The data set covers 9 crystals of space group P-6m2 that contain arsenic. For each of them the table gives the lattice parameter a, density and formation energy, calculated with r2SCAN+rVV10 in the unnamed plane-wave code.

```
crystal      a (Å)  density (g/cm³)  formation energy (eV/atom)
B2AsN       3.0302            3.401                        0.63
VAsSe4      3.3920            5.600                       -0.30
GaBAs2      3.7555            4.201                        0.56
HfGaAs2F    3.8792            6.842                       -1.03
RbPb2AsBr2  4.2905            6.182                       -1.04
InPbAsI2    4.3709            5.222                       -0.46
LuPbAsI2    4.5238            5.416                       -0.68
YPbAsI2     4.6017            4.609                       -0.73
PbBiAsI2    4.6571            5.522                       -0.24
```

The formation energy is highest for B2AsN, at 0.63 eV/atom, and lowest for RbPb2AsBr2, at -1.04 eV/atom. The density and the formation energy tend to run against each other: where the density is higher, the formation energy is mostly lower. This does not hold for VAsSe4 and YPbAsI2: VAsSe4 has the higher density of the two, 5.600 g/cm³ against 4.609 g/cm³, and still the higher formation energy, -0.30 eV/atom against -0.73 eV/atom. PbBiAsI2 is a further exception when compared with InPbAsI2. Its density of 5.522 g/cm³ is higher than the 5.222 g/cm³ of InPbAsI2, and still its formation energy of -0.24 eV/atom is higher than the -0.46 eV/atom of InPbAsI2.